## Zinc-doped crystals: calculated change in volume per atom and distance to the site's neighbours

We calculated the change in volume per atom and distance to the site's neighbours of 12 zinc-doped crystals with PBEsol, using GPAW, and the results are collected in the table.

```
crystal	crystal structure	defect	change in volume (%)	mean distance to neighbours (Å)
WSiGe	I4mm	Zn-doped, cell of 27 atoms	0.39	2.6803
NaAlSi	P4/nmm	Zn-doped, cell of 24 atoms	0.19	2.5600
HfPdSi	Pnma	Zn-doped, cell of 24 atoms	0.00	2.8104
Sr2Al2GaGe	Pmm2	Zn-doped, cell of 24 atoms	-0.02	2.4668
TiAl10Mo	P312	Zn-doped, cell of 36 atoms	-0.08	2.7967
LiH	R-3m	Zn-doped, −2.4% biaxial strain in the (111) plane, cell of 54 atoms	-0.14	1.8533
AlGaIn2Sb4	I-42m	Zn-doped, cell of 32 atoms	-0.44	2.6166
Au	fcc	Zn-doped, cell of 27 atoms	-0.64	2.8622
Al2Ga	CdI2 type	Zn-doped, cell of 27 atoms	-0.68	2.8449
LiGaSeS	Pmn2_1	Zn-doped, cell of 32 atoms	-0.70	2.3598
In3AsP2	I4/mmm	Zn-doped, cell of 30 atoms	-1.26	2.6448
InAs	zinc blende	Zn-doped, cell of 32 atoms	-1.64	2.4578
```

- Between the change in volume per atom and the distance to the site's neighbours there is no clear relation in this table.
- Among the crystals, 3 contain indium. Their mean change in volume per atom is -1.11 %, whereas that of the others is -0.19 %.
- The largest change in volume per atom in the table belongs to Zn-doped WSiGe, at 0.39 %, and the smallest to Zn-doped InAs, at -1.64 %.